This table covers 6 crystals that contain cobalt. The columns give formation energy, minimum optical phonon frequency and maximum zone-centre phonon frequency without LO shift, calculated with PBEsol in SIESTA.

```
crystal,structure,formation energy (eV/atom),min. optical phonon at Γ (cm⁻¹),"max. phonon at Γ, no LO shift (cm⁻¹)"
CdCoF4,Cmmm,-1.9145,32,471.1
TiAlCoPt,P4mm,-0.7227,136,398.5
CoNi3,C2/m,-0.0037,136,289.8
CoNi3,Cu3Au type,0.0114,186,253.0
NbCo2Ru,P4/mmm,-0.1596,170,249.7
In2Co,P4/mmm,0.0488,75,232.6
```

The formation energy is highest for In2Co (0.0488 eV/atom) and lowest for CdCoF4 (-1.9145 eV/atom). A higher maximum zone-centre phonon frequency without LO shift mostly goes with a lower formation energy. Compare CoNi3 (C2/m) and NbCo2Ru. For CoNi3 (C2/m), the maximum zone-centre phonon frequency without LO shift is 289.8 cm⁻¹, for NbCo2Ru it is 249.7 cm⁻¹. So the maximum zone-centre phonon frequency without LO shift of CoNi3 (C2/m) is higher. But the formation energy of CoNi3 (C2/m), -0.0037 eV/atom, is higher than that of NbCo2Ru, -0.1596 eV/atom.